Calculated minimum optical phonon frequency, volume per atom and maximum zone-centre phonon frequency without LO shift of crystals of space group Cmce

For this numerical experiment the minimum optical phonon frequency, volume per atom and maximum zone-centre phonon frequency without LO shift of 6 crystals of space group Cmce were calculated with PET-MAD-S 1.6, using UPET 0.3.1, and the results are collected in the following table.

| crystal | min. optical phonon at Γ (cm⁻¹) | volume per atom (Å³) | max. phonon at Γ, no LO shift (cm⁻¹) |
|---|---|---|---|
| YBi2 | 18 | 30.473 | 134.70 |
| In | 45 | 28.675 | 159.31 |
| Ga | 76 | 19.177 | 245.83 |
| KBeN | 84 | 13.439 | 927.83 |
| BeInN | 44 | 13.689 | 1065.18 |
| Ba2PdH6 | 57 | 14.134 | 1787.73 |

Of all the crystals listed, YBi2 shows the largest volume per atom (30.473 Å³) and KBeN the smallest (13.439 Å³). Crystals with a higher maximum zone-centre phonon frequency without LO shift tend to have a smaller volume per atom, although the trend is not strict. An exception to the trend appears when Ba2PdH6 is compared with KBeN. The maximum zone-centre phonon frequency without LO shift of Ba2PdH6, 1787.73 cm⁻¹, is higher than that of KBeN, 927.83 cm⁻¹, and still its volume per atom is larger, 14.134 Å³ against 13.439 Å³.